The table lists the shear modulus and elastic constant C12 of 11 crystals of space group P-3m1, calculated with PET-OMat-S in UPET. Unlike the other columns, the mean atomic mass comes from the formula alone.

| crystal | shear modulus (GPa) | mean atomic mass (u) | C12 (GPa) |
|---|---|---|---|
| Y3Si2I | 26.7 | 75.0 | 26.2 |
| BaCd2P2 | 30.0 | 84.8 | 28.3 |
| FeCo3 | 54.7 | 58.2 | 126.2 |
| Zr5TaSi2C4 | 106.8 | 61.8 | 93.5 |
| MnCoTe2 | 29.6 | 92.3 | 19.6 |
| LiMg2 | 15.5 | 18.5 | 21.7 |
| Co3B | 62.7 | 46.9 | 131.0 |
| BaSrIn4P4 | 32.6 | 80.8 | 26.1 |
| Mg3As2 | 21.8 | 44.6 | 45.0 |
| NiIr | 108.2 | 125.5 | 181.6 |
| MnMoP2 | 105.5 | 53.2 | 83.5 |

The highest elastic constant C12 belongs to NiIr (181.6 GPa), the lowest elastic constant C12 to MnCoTe2 (19.6 GPa). Shear modulus and elastic constant C12 tend to rise together: a higher shear modulus mostly means a higher elastic constant C12.

Against this, BaSrIn4P4 has a higher shear modulus than Mg3As2 (32.6 GPa against 21.8 GPa) but a lower elastic constant C12 (26.1 GPa against 45.0 GPa). Similar shear modulus does not imply similar elastic constant C12: Zr5TaSi2C4 and NiIr have 106.8 GPa and 108.2 GPa but 93.5 GPa and 181.6 GPa.